### Crystals of the Cu3Au type: densities of states near the Fermi level

Below are 6 crystals of the Cu3Au type. Their densities of states near the Fermi level were calculated with r2SCAN+rVV10. The program was VASP. Before these calculations, all structures were relaxed with r2SCAN. The column with the mean atomic mass needs no calculation. The formula determines it.

```
crystal,DOS within 0.2 eV of the Fermi level (states/eV per atom),mean atomic mass (u)
VAg3,0.50,93.6
CoCu3,0.42,62.4
MgHg3,0.34,156.5
CoAu3,0.33,162.5
CoAg3,0.31,95.6
TlHg3,0.28,201.5
```

The density of states near the Fermi level ranges from 0.28 states/eV per atom for TlHg3 to 0.50 states/eV per atom for VAg3. Crystals with a higher density of states near the Fermi level mostly have a lower mean atomic mass.

The tendency does not hold for VAg3 and CoCu3. The density of states near the Fermi level of VAg3 is 0.50 states/eV per atom, that of CoCu3 is 0.42 states/eV per atom. The mean atomic mass of VAg3 is 93.6 u, that of CoCu3 is 62.4 u, so it is higher for VAg3. Look at CoCu3 0.42 states/eV per atom, CoAg3 0.31 states/eV per atom, CoAu3 0.33 states/eV per atom. Going down the group, the density of states near the Fermi level neither rises nor falls throughout.